## Mean nearest-neighbour distance and formation energy across crystals of space group Cm

We calculate the mean nearest-neighbour distance and formation energy of 6 crystals of space group Cm with PBEsol, running the unnamed code, and collect the results in this table. Unlike the other columns, the mean atomic mass follows from the formula rather than from the calculations.

```
crystal     mean nearest-neighbour distance (Å)  formation energy (eV/atom)  mean atomic mass (u)
In5Bi2AsP2                                 2.63                     −0.0539                112.89
In7AsP6                                    2.55                     −0.2050                 76.04
AlGaIn3As5                                 2.51                     −0.2571                 81.58
PtTeSe                                     2.58                     −0.3857                133.88
Al6SbAs4P                                  2.44                     −0.3863                 51.19
VW3O8                                      1.90                     −1.9587                 60.87
```

A higher formation energy generally goes with a larger mean nearest-neighbour distance in this table. The tendency does not hold for In7AsP6 and PtTeSe. Although In7AsP6 has a higher formation energy (−0.2050 eV/atom, against −0.3857 eV/atom for PtTeSe), its mean nearest-neighbour distance of 2.55 Å is smaller than the 2.58 Å of PtTeSe. The 3 crystals that contain indium have a mean formation energy of −0.1720 eV/atom. The others average −0.9102 eV/atom.